This table contains 11 point defects in crystals that contain nickel. For each, the change in volume per atom and density of states near the Fermi level were calculated with PBEsol in VASP.

| crystal | crystal structure | defect | change in volume (%) | DOS within 0.4 eV of the Fermi level (states/eV per atom) |
|---|---|---|---|---|
| Mg3Ni3As4 | P-43m | Al-doped, cell of 30 atoms | -0.6 | 0.4 |
| Al3CoNiRu | P3m1 | Si-doped, cell of 36 atoms | -0.4 | 0.5 |
| MnFe2Ni6Pt3 | Pmm2 | 16.7% Li | 0.4 | 0.8 |
| Al3Ni2 | R-3m | 12.5% Cu | 0.5 | 0.6 |
| MnNi6Pd | P4/mmm | 4.17% Zn | 0.7 | 1.4 |
| NiSi | P2_13 | 12.5% Ga | 0.8 | 0.3 |
| NiS | NiAs type | 8.33% Cu | 1.0 | 0.7 |
| CoNi2PtSi4 | Pm | 12.5% Ga | 1.2 | 0.3 |
| Fe5Co2NiPt2 | P4/mmm | 10% Ag | 2.2 | 0.9 |
| FeCo4Ni3 | P3m1 | 25% Ga | 4.0 | 1.1 |
| YNi2B2C | I4/mmm | 25% Au | 6.7 | 0.5 |

The table shows no clear relation between the change in volume per atom and the density of states near the Fermi level. A mean density of states near the Fermi level of 0.9 states/eV per atom is found for the 3 crystals that contain iron, compared with 0.6 states/eV per atom for the rest.